Calculations with PBE in VASP were carried out for 16 crystals of space group P-4m2. The resulting band gap and minimum optical phonon frequency are summarized in the table.

```
crystal      band gap (eV)  min. optical phonon at Γ (cm⁻¹)
SiPbC2                 1.0                           186.93
Mg2SeS                 2.8                           103.29
GeSnO4                 0.6                           100.21
MgCuS2                 0.0                            95.95
ZnSnP2                 0.5                            81.34
LuTaN2F2               2.2                            50.92
InAlSb2                0.3                            50.83
GaInSb2                0.0                            43.96
ZnSnSb2                0.0                            41.92
GaIn3Sb2As2            0.0                            41.20
Na2InAgP2              0.0                            41.07
AlGaBi2                0.0                            34.36
ZrTiO4                 2.4                          -141.94
ScNbO4                 1.9                          -147.50
YNbO4                  1.7                          -199.54
LaNbO4                 1.4                          -233.60
```

When the crystals are compared by minimum optical phonon frequency, no consistent pattern in the band gap emerges. The 3 crystals that contain niobium have a mean minimum optical phonon frequency of -193.55 cm⁻¹, compared with 56.16 cm⁻¹ for the remaining crystals.

The minimum optical phonon frequency is highest for SiPbC2 (186.93 cm⁻¹) and lowest for LaNbO4 (-233.60 cm⁻¹). For LuTaN2F2 and InAlSb2, the minimum optical phonon frequency is almost identical (50.92 cm⁻¹ against 50.83 cm⁻¹), whereas the band gap differs clearly (2.2 eV against 0.3 eV).

Imaginary frequencies are given as negative values in the table. Their presence shows that the structure is unstable in this form.